Here 18 crystals of space group Cmmm that contain molybdenum appear with their density, density of states near the Fermi level and formation energy, each computed with PBE using GPAW. Since PBE usually gives slightly larger volumes than measured, the calculated densities tend to be slightly low.

```
crystal    density (g/cm³)  DOS within 0.2 eV of the Fermi level (states/eV per atom)  formation energy (eV/atom)
AlMo                   6.7                                                        0.6                     −0.1237
WMoSi2Ge2              9.2                                                        0.2                     −0.1977
TiMo                   7.5                                                        1.2                     −0.0738
TaMo                  13.6                                                        0.7                     −0.0931
ReMo                  15.3                                                        0.9                      0.1010
WMoO4                  8.5                                                        0.3                     −1.8794
NbMo                   9.4                                                        0.6                     −0.0833
MoSnO4                 6.4                                                        0.3                     −1.6536
W5Mo                  17.5                                                        0.5                     −0.0023
W2Mo                  16.0                                                        0.5                     −0.0032
HfMo                  12.4                                                        1.1                      0.0990
AgMo3                 10.1                                                        0.7                      0.2409
VMo                    8.3                                                        0.9                     −0.0959
MoGeO4                 6.1                                                        0.4                     −1.6715
TiRu4Mo3              10.4                                                        0.6                     −0.1496
TaMoO4                 7.9                                                        0.4                     −2.1890
TaMo3                 11.9                                                        0.5                     −0.0673
MoSiGe                 7.5                                                        0.1                     −0.2939
```

The density ranges from 6.1 g/cm³ for MoGeO4 to 17.5 g/cm³ for W5Mo. The table shows a tendency for the formation energy to increase with the density. Compare WMoO4 with AlMo: WMoO4 has the higher density (8.5 g/cm³ versus 6.7 g/cm³) but the lower formation energy (−1.8794 eV/atom versus −0.1237 eV/atom). We split the table: the 4 crystals that contain oxygen average 7.2 g/cm³ in density, the others 11.1 g/cm³.